For 11 crystals of space group P-4m2, the transverse speed of sound, maximum zone-centre phonon frequency without LO shift and elastic constant C11 were calculated with PBE using VASP. The results are tabulated below.

| crystal | transverse speed of sound (km/s) | max. phonon at Γ, no LO shift (cm⁻¹) | C11 (GPa) |
|---|---|---|---|
| Si7Ge | 4.771 | 492.4 | 175.41 |
| CdPbAs2 | 1.631 | 184.0 | 66.57 |
| Al2GaInN4 | 4.268 | 738.6 | 324.63 |
| InAlSb2 | 2.216 | 299.0 | 79.43 |
| SiGe2Sn | 2.846 | 352.1 | 111.02 |
| GaAlN2 | 4.895 | 670.9 | 366.69 |
| TaSiC2 | 2.837 | 707.5 | 344.62 |
| In2PN | 2.559 | 417.0 | 141.79 |
| InAuP2 | 1.840 | 332.2 | 159.82 |
| Cd2TeSe | 1.606 | 155.1 | 63.60 |
| Mg2SeS | 2.598 | 320.3 | 80.47 |

Of the crystals in the table, Al2GaInN4 had the highest maximum zone-centre phonon frequency without LO shift (738.6 cm⁻¹) and Cd2TeSe the lowest maximum zone-centre phonon frequency without LO shift (155.1 cm⁻¹). The table showed a tendency for the maximum zone-centre phonon frequency without LO shift to be higher in crystals whose elastic constant C11 was higher.

GaAlN2 and Al2GaInN4 were one exception. Although GaAlN2 had the higher elastic constant C11 (366.69 GPa, against 324.63 GPa for Al2GaInN4), its maximum zone-centre phonon frequency without LO shift of 670.9 cm⁻¹ was lower than the 738.6 cm⁻¹ of Al2GaInN4. Averaged over the 3 crystals that contain nitrogen, the maximum zone-centre phonon frequency without LO shift was 608.8 cm⁻¹, against 355.3 cm⁻¹ for the rest.